## On the density of states near the Fermi level and work function of films that contain nickel

Calculated values of the density of states near the Fermi level and work function are given below for 11 films that contain nickel. They were obtained with r2SCAN, using the unnamed plane-wave code. The crystal structures had been relaxed beforehand with PBE.

```
crystal            crystal structure                     film  DOS within 0.2 eV of the Fermi level (states/eV per atom)  work function (eV)
Cd2Ni3Sn2(001)                  C2/m                   14.7 Å                                                      0.646                 4.2
FeNi(100)                       C2/m                   16.5 Å                                                      0.839                 4.9
Al6Ni2Cu4Pt3(001)                  –  13 Å, Ni at the surface                                                      0.299                 4.2
NiMoP2(10-10)               P6_3/mmc                   11.6 Å                                                      0.416                 5.0
Fe5Ni4Pt(110)                   Pmmm                    4.2 Å                                                      0.920                 4.8
Ti3Co2NiSi3(110)                Amm2                    5.2 Å                                                      0.877                 4.1
Zn2NiPd(110)                    Pmmm                    6.5 Å                                                      0.370                 4.7
CoNiRuGe6(11-20)                P3m1                    8.1 Å                                                      0.575                 4.7
CoNi2CuSi4(110)                    –   9 Å, Cu at the surface                                                      0.281                 4.7
Al2GaNi3(11-20)                    –   8 Å, Ga at the surface                                                      0.574                 4.5
Al2InNi3(11-20)                    –   8 Å, In at the surface                                                      0.682                 4.3
```

Of all entries, the work function of NiMoP2(10-10) is the largest, with 5.0 eV. The work function of Ti3Co2NiSi3(110) is the smallest, with 4.1 eV. For these crystals, knowledge of the density of states near the Fermi level gives no clear indication of the work function.